14 crystals of space group P-4m2, each with its formation energy and mean nearest-neighbour distance. The numbers come from my r2SCAN calculations in VASP.

| crystal | formation energy (eV/atom) | mean nearest-neighbour distance (Å) |
|---|---|---|
| Hf3SnO8 | −3.3380 | 2.039 |
| Zr3HfS8 | −1.5678 | 2.535 |
| Th2SbPTe2 | −1.2404 | 3.153 |
| Al2AsN | −0.7441 | 2.088 |
| Ga2SbP | −0.3044 | 2.468 |
| Ca3Hf3Si2C2 | −0.2672 | 2.443 |
| Nb5Ga2W | −0.1894 | 2.600 |
| Sr3Zr3In2C2 | −0.1698 | 2.595 |
| In2BiSb | −0.1570 | 2.870 |
| Ga2BiSb | −0.1172 | 2.691 |
| ZnPbP2 | −0.0781 | 2.442 |
| In3BP2N2 | −0.0482 | 2.134 |
| Si14GePb | 0.0890 | 2.377 |
| LiAuPbN2 | 0.6999 | 2.276 |

The mean nearest-neighbour distance ranges from 2.039 Å for Hf3SnO8 to 3.153 Å for Th2SbPTe2. In this table the formation energy does not follow the mean nearest-neighbour distance in any clear way. Some of these crystals exist only on paper. Whether all of them can be made is not something these calculations show.